## Electron affinity, minimum direct gap and ionisation energy of sheets that contain bromine

Here are 10 sheets that contain bromine, and for each one we've got the electron affinity, minimum direct gap and ionisation energy, computed with HSE06@PBE using GPAW 26.7.0. The atomic positions and cells were relaxed with rev-vdW-DF2 first.

\begin{tabular}{lrrrr}
\hline
crystal & form & electron affinity (eV) & minimum direct gap (eV) & ionisation energy (eV) \\
\hline
PbBrF & single layer & 3.88 & 4.475 & 7.8 \\
PbBr2 & parallel, Br over Br & 3.99 & 3.732 & 7.5 \\
SnPbBr4 & 2 layers & 4.02 & 3.221 & 7.0 \\
Sn2AsBr & single layer & 4.42 & 1.333 & 5.3 \\
WMoBr4O4 & 2 layers & 5.39 & 2.263 & 7.6 \\
Al2InTlBr8 & 2 layers & 3.72 & 3.009 & 6.7 \\
GaSBr & 2 layers & 4.74 & 2.336 & 7.0 \\
InBr & 2 layers & 2.83 & 2.165 & 4.7 \\
Ge2PBr & single layer & 4.00 & 1.751 & 5.7 \\
CdPbBr4 & 2 layers & 3.67 & 4.040 & 7.3 \\
\hline
\end{tabular}

The largest minimum direct gap in the table belongs to PbBrF, at 4.475 eV, and the smallest to Sn2AsBr, at 1.333 eV. Roughly speaking, crystals with a larger minimum direct gap tend to have a higher ionisation energy too.

One exception is SnPbBr4 against WMoBr4O4: SnPbBr4 has the larger minimum direct gap (3.221 eV versus 2.263 eV), but its ionisation energy is lower, 7.0 eV versus 7.6 eV. Averaged over the 4 crystals that contain lead, minimum direct gap comes to 3.867 eV. For all the others it's 2.143 eV.